The table below holds maximum atomic spin moment and density of states near the Fermi level for 15 point defects in crystals that contain vanadium. All values were calculated with PBE using SIESTA.

| crystal | crystal structure | defect | max. spin moment of an atom (μB) | DOS within 0.4 eV of the Fermi level (states/eV per atom) |
|---|---|---|---|---|
| NbV2N3 | P-6m2 | Nb vacancy, cell of 23 atoms | 0.00 | 0.347 |
| NbVO4 | Pmma | V vacancy, cell of 23 atoms | 0.75 | 0.172 |
| VIr2RuO8 | Cmm2 | O vacancy (site 3 of 4), cell of 23 atoms | 0.81 | 0.582 |
| VO2 | P4_2/mnm | H interstitial, cell of 25 atoms | 1.19 | 0.452 |
| Sc3V3Tl2C2 | P-4m2 | 25% Au | 1.21 | 0.610 |
| TiV3O8 | Cmmm | N-doped, cell of 24 atoms | 1.21 | 0.375 |
| V3Al3C4O4 | Pm | 12.5% F | 1.56 | 0.313 |
| HfV2MoO8 | Cmmm | Nb-doped, cell of 24 atoms | 1.58 | 0.370 |
| VMnAlC | P-6m2 | 12.5% Sn | 1.66 | 0.734 |
| TiVW2O8 | Immm | V-on-W antisite, cell of 36 atoms | 1.84 | 0.379 |
| ZrTi2VC4 | Pmmm | Mn-doped, cell of 32 atoms | 2.27 | 0.300 |
| VO | I4/mmm | Ti-doped, cell of 32 atoms | 2.29 | 0.502 |
| VBrO | – | 25% Cl, sheet | 2.34 | 0.595 |
| VMnO4 | Pmn2_1 | Mn vacancy, cell of 23 atoms | 2.65 | 0.243 |
| LuVFeO4 | R3m | O vacancy (next to 3 Lu and 1 V), cell of 27 atoms | 3.68 | 0.714 |

Checked maximum atomic spin moment against density of states near the Fermi level: no clear connection in these data. The highest density of states near the Fermi level belongs to VMnAlC with 12.5% Sn (0.734 states/eV per atom) and the lowest to the V vacancy in NbVO4 (0.172 states/eV per atom).